### Calculated formation energy, volume per atom and c-axis product of resistivity and mean free path for crystals of space group I4/mmm

This table collects calculated values for 15 crystals of space group I4/mmm. The properties shown are formation energy, volume per atom and c-axis product of resistivity and mean free path, and every value comes from PBEsol calculations in Quantum ESPRESSO.

```
crystal	formation energy (eV/atom)	volume per atom (Å³)	c-axis product of resistivity and mean free path (×10⁻¹⁶ Ω m²)
Li2PdH2	-0.4601	9.56	289.70
MoSi2	-0.6039	13.25	41.95
Al3Os2	-0.4524	13.60	37.94
Hf2Au	-0.4572	19.79	21.84
AlTc2	-0.3978	13.75	12.89
Zr2Ag	-0.1263	20.57	12.65
YIr2Si2	-1.1259	16.15	11.22
Cu2Pt	-0.1046	12.54	10.22
HfRu2Si2	-0.7650	15.14	10.17
ZrFe2Si2	-0.7351	13.40	9.33
Fe2CoNi	-0.0016	10.81	9.10
LaRu2P2	-1.0918	17.05	8.21
YFe2Si2	-0.7461	14.46	8.11
TaAs2	-0.3144	16.36	7.62
HfNi2Si2	-0.8220	13.23	7.12
```

Of all the crystals in the table, Li2PdH2 has the largest c-axis product of resistivity and mean free path, at 289.70 ×10⁻¹⁶ Ω m², and HfNi2Si2 has the smallest c-axis product of resistivity and mean free path, at 7.12 ×10⁻¹⁶ Ω m². Sorting the crystals by formation energy does not bring any order into the c-axis product of resistivity and mean free path. In this table, the two properties are not clearly related. It is instructive to compare Li2PdH2 with Al3Os2. Their formation energy is almost the same (−0.4601 eV/atom and −0.4524 eV/atom), yet the c-axis product of resistivity and mean free path is 289.70 ×10⁻¹⁶ Ω m² for Li2PdH2 and 37.94 ×10⁻¹⁶ Ω m² for Al3Os2.